### Results for films with (010) faces: ionisation energy and mean nearest-neighbour distance

This table contains calculated values of ionisation energy and mean nearest-neighbour distance for 9 films with (010) faces. The calculations used r2SCAN and were carried out in VASP 6.6.1.

| crystal | crystal structure | film | ionisation energy (eV) | mean nearest-neighbour distance (Å) |
|---|---|---|---|---|
| ZrO2(010) | P2_1/c | 7.8 Å | 3.804 | 2.023 |
| BaNiF4(010) | Cmc2_1 | 21.6 Å | 6.524 | 2.087 |
| YSc5N6(010) | Cmmm | 20.4 Å | 3.955 | 2.231 |
| CaF2(010) | Pmc2_1 | 16.7 Å | 8.282 | 2.252 |
| HfTiS4(010) | Pc | 6.2 Å | 6.900 | 2.349 |
| Al2GaAsP2(010) | Imm2 | 5.9 Å | 5.685 | 2.361 |
| Ga3As2P(010) | Imm2 | 17.8 Å | 5.229 | 2.387 |
| In3SbAsP(010) | Cm | 8.7 Å | 5.110 | 2.602 |
| PbTe(010) | NiAs type | 7.7 Å | 4.980 | 3.080 |

From these data, no systematic connection between ionisation energy and mean nearest-neighbour distance can be stated. Of all entries, PbTe(010) has the largest mean nearest-neighbour distance, 3.080 Å, and ZrO2(010) the smallest, 2.023 Å.